# Computed minimum optical phonon frequency and Fermi velocity for crystals of three elements

The table lists the minimum optical phonon frequency and Fermi velocity of 14 crystals of three elements, calculated with PBEsol in SIESTA 5.4.2.

| crystal | structure | min. optical phonon at Γ (cm⁻¹) | mean Fermi velocity (×10⁵ m/s) |
|---|---|---|---|
| InCuPd2 | I4/mmm | 119.6 | 10.3 |
| InBSb2 | C222 | 26.9 | 8.1 |
| HfGaAu2 | Heusler | 96.0 | 8.1 |
| MgHgSb | half-Heusler | 105.2 | 7.6 |
| MgSiAs2 | R-3m | 115.8 | 6.4 |
| Ni2CuSn | F-43m | 158.7 | 6.1 |
| AlNi2Ag | Heusler | 193.9 | 5.1 |
| TiNbAl2 | Pmmm | 96.8 | 3.8 |
| TiCrH | Amm2 | 176.3 | 3.5 |
| LiBTe2 | R3m | 24.9 | 3.4 |
| TaSiGe2 | P-4m2 | -39.3 | 3.4 |
| TiNbRu2 | Heusler | 177.5 | 3.4 |
| CuHgO2 | P3m1 | 30.3 | 1.9 |
| VNiSi | half-Heusler | 293.1 | 1.4 |

InCuPd2 has the highest Fermi velocity in the table, at 10.3 ×10⁵ m/s, and VNiSi the lowest, at 1.4 ×10⁵ m/s. Across these crystals, knowing the minimum optical phonon frequency tells little about the Fermi velocity. For HfGaAu2 and TiNbAl2, the Fermi velocity differs clearly (8.1 ×10⁵ m/s and 3.8 ×10⁵ m/s), although the minimum optical phonon frequency is nearly the same (96.0 cm⁻¹ and 96.8 cm⁻¹). Negative entries in the phonon table represent imaginary frequencies. Any such mode indicates that the structure, as given, is not stable.